## Crystals of space group P4mm: calculated net spin moment per atom, degree of spin polarisation near the Fermi level and density of states near the Fermi level

This table records the calculated net spin moment per atom, degree of spin polarisation near the Fermi level and density of states near the Fermi level for 18 crystals of space group P4mm. All calculations were done with PBE in VASP.

```
crystal       net moment per atom (μB)  degree of spin polarisation (%)  DOS within 0.2 eV of the Fermi level (states/eV per atom)
MnBiSO2                            0.8                            100.0                                                       0.14
Fe4CoNi2Pt                         1.8                             74.7                                                       1.13
Co3Ni4Cu                           0.9                             72.7                                                       1.22
CoNi3Pt4                           0.7                             56.9                                                       1.37
Co3Ni4Cu3                          0.7                             55.7                                                       0.99
MnFe3Co2Pd2                        2.0                             47.8                                                       0.60
TiFeCoCu                           0.7                             45.7                                                       0.74
VInSi2S2                           0.1                             44.2                                                       0.48
Mn2Fe2Ni5Pt                        1.6                             43.6                                                       1.03
Hf2Co3Pt3B2                        0.1                             39.9                                                       0.57
Ga2Fe3Co3Rh2                       1.4                             38.4                                                       0.53
KTaFeBiO6                          0.4                             23.6                                                       0.37
BaV2C2                             0.1                              9.6                                                       0.75
Mn2Al2GaGe                         0.6                              7.2                                                       0.31
Sc2V2SiGe                          0.1                              6.1                                                       0.89
Al5Co2PtRu2                        0.0                              4.6                                                       0.42
Cd3CoAgRu3                         0.3                              3.6                                                       1.10
HfNbCr2N2                          0.0                              2.8                                                       0.40
```

For VInSi2S2 and Mn2Fe2Ni5Pt, the degree of spin polarisation near the Fermi level was almost the same (44.2 % and 43.6 %), while the net spin moment per atom was clearly different (0.1 μB and 1.6 μB). On the whole, the net spin moment per atom was larger where the degree of spin polarisation near the Fermi level was higher, although the tendency was not strict. MnBiSO2 did not follow this tendency. Its degree of spin polarisation near the Fermi level was higher than that of MnFe3Co2Pd2 (100.0 % against 47.8 %), yet its net spin moment per atom was smaller, at 0.8 μB against 2.0 μB. A mean net spin moment per atom of 1.3 μB was found for the 6 crystals that contain iron, and one of 0.4 μB for all others.